This table contains calculated values of electron affinity, ionisation energy and band gap for 7 films with (11-20) faces. The calculations used vdW-DF-cx and were carried out in SIESTA. Atomic positions and cell parameters were taken from a preceding PBE relaxation.

```
crystal	crystal structure	film	electron affinity (eV)	ionisation energy (eV)	band gap (eV)
AlBN2(11-20)	P3m1	5.7 Å	3.0	5.36	2.40
MgZn2Te3(11-20)	P3m1	6.7 Å	3.2	5.36	2.18
ZnBe3Te2S2(11-20)	R3m	7.7 Å	3.4	5.62	2.21
Al3Ga2N5(11-20)	–	8 Å, Ga at the surface	3.6	5.94	2.36
Zn2CdHgS4(11-20)	P3m1	6.0 Å	3.8	5.93	2.16
CdHgSeS(11-20)	P3m1	4.3 Å	3.8	5.88	2.07
InCuO2(11-20)	R-3m	6.7 Å	4.5	4.80	0.31
```

The largest band gap in the table belongs to AlBN2(11-20) (2.40 eV), the smallest to InCuO2(11-20) (0.31 eV). Band gap and electron affinity tend to move in opposite directions in this table. Compare Al3Ga2N5(11-20) (band gap 2.36 eV, electron affinity 3.6 eV) with MgZn2Te3(11-20) (band gap 2.18 eV, electron affinity 3.2 eV). Here the crystal with the larger band gap has the larger electron affinity.